## Calculated values of density and volume per atom for crystals that contain strontium

The table lists the density and volume per atom of 11 crystals that contain strontium, which we calculate with LDA in VASP 6.6.1. We add the mean atomic mass from the formula. It is not a result of the calculations.

```
crystal,structure,density (g/cm³),mean atomic mass (u),volume per atom (Å³)
SrTl3,Cu3Au type,10.51,175,27.7
SrPd2,cubic Laves,8.76,100,19.0
SrIrTe3,cubic perovskite,7.58,133,29.0
SrIrSe3,cubic perovskite,7.24,103,23.7
SrO,P6_3/mmc,4.45,52,19.3
Ba3Sr,Fm-3m,3.93,125,52.7
Sr3Mg,Fm-3m,3.07,72,38.9
SrBe3,Cu3Au type,2.67,29,17.8
SrMg3,Cu3Au type,2.39,40,27.9
SrCa3,Cu3Au type,2.13,52,40.6
SrMg,zinc blende,1.69,56,55.1
```

Of all entries, SrTl3 shows the highest density (10.51 g/cm³) and SrMg the lowest density (1.69 g/cm³). As a tendency, the table pairs a higher mean atomic mass with a higher density. The tendency does not hold for SrMg and SrBe3. Although SrMg has the higher mean atomic mass of the two, 56 u against 29 u, its density of 1.69 g/cm³ is lower than the 2.67 g/cm³ of SrBe3. SrMg is less dense than SrBe3 despite its heavier atoms. The reason is the volume per atom, which is 55.1 Å³ for SrMg and 17.8 Å³ for SrBe3. Going down the group in the series SrBe3 2.67 g/cm³, SrMg3 2.39 g/cm³, SrCa3 2.13 g/cm³, the density decreases at every step.